Calculated elastic constant C11, volume per atom, elastic constant C12 and elastic constant C13 for crystals of space group R3m that contain chlorine

For 12 crystals of space group R3m that contain chlorine, the elastic constant C11, volume per atom, elastic constant C12 and elastic constant C13 were calculated with PBE, using VASP 6.6.1, and the results are collected in the following table.

| crystal | C11 (GPa) | volume per atom (Å³) | C12 (GPa) | C13 (GPa) |
|---|---|---|---|---|
| CuAgCl2 | 41.37 | 23.2 | 28 | 33.71 |
| GaCuPCl | 110.01 | 21.0 | 36 | 26.49 |
| SrCaNCl | 104.50 | 21.4 | 33 | 25.42 |
| NaAgBrCl | 37.94 | 24.4 | 26 | 21.64 |
| NaLiBrCl | 38.24 | 22.0 | 20 | 14.67 |
| Mg2PCl | 69.27 | 26.0 | 40 | 12.98 |
| CsRbCl2O6 | 27.54 | 21.0 | 11 | 8.90 |
| CsKICl | 17.04 | 45.1 | 7 | 8.53 |
| Rb2PtBr3Cl3 | 17.87 | 32.2 | 7 | 5.90 |
| CsRbPtBr3Cl3 | 16.42 | 33.8 | 6 | 5.41 |
| CsTlPtBr3Cl3 | 13.27 | 33.3 | 5 | 4.71 |
| CsKPtBr3Cl3 | 15.22 | 33.1 | 6 | 4.64 |

In general, a larger volume per atom goes together with a lower elastic constant C11. Compare Mg2PCl with CsRbCl2O6. The volume per atom is larger for Mg2PCl (26.0 Å³, against 21.0 Å³), while the elastic constant C11 of Mg2PCl is higher (69.27 GPa, against 27.54 GPa). Of the crystals in the table, 5 contain caesium. Their mean volume per atom is 33.3 Å³, and that of the others 24.3 Å³. SrCaNCl and CsRbCl2O6 have nearly the same volume per atom (21.4 Å³ and 21.0 Å³) but clearly different elastic constants C11: 104.50 GPa and 27.54 GPa. PBE usually gives volumes slightly larger than measured, and hence densities that are slightly too low.